Calculated maximum atomic spin moment and maximum gap near the Fermi level of germanium-doped crystals

Listed below are 12 germanium-doped crystals with their maximum atomic spin moment and maximum gap near the Fermi level, calculated in VASP 6.6.1 at the PBEsol level.

```
crystal     crystal structure                                                                defect  max. spin moment of an atom (μB)  max. gap near the Fermi level (eV)
ScAlO3                    R3c                                            Ge-doped, cell of 40 atoms                              0.33                                 3.5
AlN                  wurtzite                                            Ge-doped, cell of 48 atoms                              0.19                                 3.4
Na3InP2O8                C2/m                                            Ge-doped, cell of 56 atoms                              0.41                                 3.2
LuAl3O6                    R3                                            Ge-doped, cell of 40 atoms                              0.33                                 2.7
LaB2ClO4                  P-1                                            Ge-doped, cell of 32 atoms                              0.32                                 1.9
Al2CdS4                   I-4                                            Ge-doped, cell of 35 atoms                              0.18                                 1.8
ZnCN2                   I-42d                                            Ge-doped, cell of 32 atoms                              0.25                                 1.6
Zn2CuAs2O8                P-1                                            Ge-doped, cell of 26 atoms                              0.32                                 1.1
ZnSiN2                    R3m  Ge-doped, −1.2% biaxial strain in the (0001) plane, cell of 28 atoms                              0.24                                 1.1
Ca2NCl                   R-3m                                            Ge-doped, cell of 28 atoms                              0.28                                 1.0
AlGa2N3                 I-4m2                                            Ge-doped, cell of 30 atoms                              0.24                                 1.0
MnCr2O4                spinel                                            Ge-doped, cell of 28 atoms                              4.27                                 0.5
```

Of all entries, Ge-doped ScAlO3 has the largest maximum gap near the Fermi level (3.5 eV) and Ge-doped MnCr2O4 the smallest maximum gap near the Fermi level (0.5 eV). The table shows no clear relation between the maximum atomic spin moment and the maximum gap near the Fermi level.